The table collects PBE results from VASP for the volumes per atom of 9 crystals of space group Fd-3m that contain copper. We take the mean atomic mass from the formula, so it does not depend on the calculations.

```
crystal    volume per atom (Å³)  mean atomic mass (u)
CuO2                       11.8                  31.8
Cu3O4                      10.4                  36.4
Li2Co3CuB                  10.3                  37.9
Cr3Al2CuC                  11.7                  40.8
V6Cu6B                     12.5                  53.7
AlCo2Cu3                   12.5                  55.9
Cu                         12.7                  63.5
Fe2CuPd3C                  12.8                  72.4
CrCu2W3B                   12.9                 105.9
```

The largest volume per atom belongs to CrCu2W3B, with 12.9 Å³. At the other end, the volume per atom of Li2Co3CuB is smallest, with 10.3 Å³. A larger volume per atom largely goes together with a higher mean atomic mass, though not for every pair of crystals. Compared with Li2Co3CuB, CuO2 has a larger volume per atom (11.8 Å³ against 10.3 Å³) but a lower mean atomic mass (31.8 u against 37.9 u), contrary to the trend.

Calculations with PBE usually overestimate volumes slightly, which makes the densities slightly too low.